Crystals of space group Pnma that contain sulfur, calculated minimum direct gaps

We calculated the minimum direct gaps of 10 crystals of space group Pnma that contain sulfur with HSE06, using VASP. The results are collected in the table. Before these calculations, all structures had already been relaxed with PBE. The column for mean atomic mass came from the formula alone, not from the calculations.

| crystal | mean atomic mass (u) | minimum direct gap (eV) |
|---|---|---|
| HfPbS3 | 96 | 2.311 |
| CuBiS2 | 84 | 1.403 |
| ZrPbS3 | 79 | 2.159 |
| PbAs2S4 | 69 | 1.558 |
| BaZrS3 | 65 | 1.820 |
| CuSbS2 | 62 | 1.708 |
| Sc2PbS4 | 61 | 2.713 |
| SnAs2S4 | 57 | 1.324 |
| GeAs2S4 | 50 | 1.645 |
| Na2S | 26 | 3.146 |

No clear trend linked the mean atomic mass to the minimum direct gap in this set of crystals. Taking only the 3 crystals that contain arsenic gave a mean minimum direct gap of 1.509 eV. The other crystals averaged 2.180 eV. In the series GeAs2S4 1.645 eV, SnAs2S4 1.324 eV, PbAs2S4 1.558 eV, where one element moved down its group, the minimum direct gap did not change in one direction throughout.